# Crystals of space group P-6m2: calculated density, elastic constant C33 and Debye temperature

Here we give the density, elastic constant C33 and Debye temperature for 7 crystals of space group P-6m2. These are calculated values, obtained with PET-OMat-S in UPET.

| crystal | density (g/cm³) | C33 (GPa) | elastic Debye temperature (K) |
|---|---|---|---|
| ZrTa2N3 | 11.95 | 534.8 | 482 |
| Mn2Fe9Co | 9.07 | 375.4 | 568 |
| ZrMn6Al3As3 | 6.52 | 279.7 | 518 |
| MgMn6Al3As3 | 5.86 | 216.4 | 471 |
| Al2NiAg | 6.26 | 205.6 | 343 |
| La2Co2I | 6.76 | 96.8 | 216 |
| NaSmNi4Si2 | 5.69 | 84.1 | 313 |

ZrTa2N3 has the highest elastic constant C33 in the set, at 534.8 GPa, while the lowest elastic constant C33 belongs to NaSmNi4Si2, at 84.1 GPa. Crystals with a higher Debye temperature tend to have a higher elastic constant C33 as well, though not without exceptions. Mn2Fe9Co goes against the trend when set beside ZrTa2N3. Its Debye temperature is higher, 568 K against 482 K, while its elastic constant C33 is lower, 375.4 GPa against 534.8 GPa.

It should be kept in mind that such calculations cannot tell us whether every one of these crystals can actually be made. Some are known only on paper.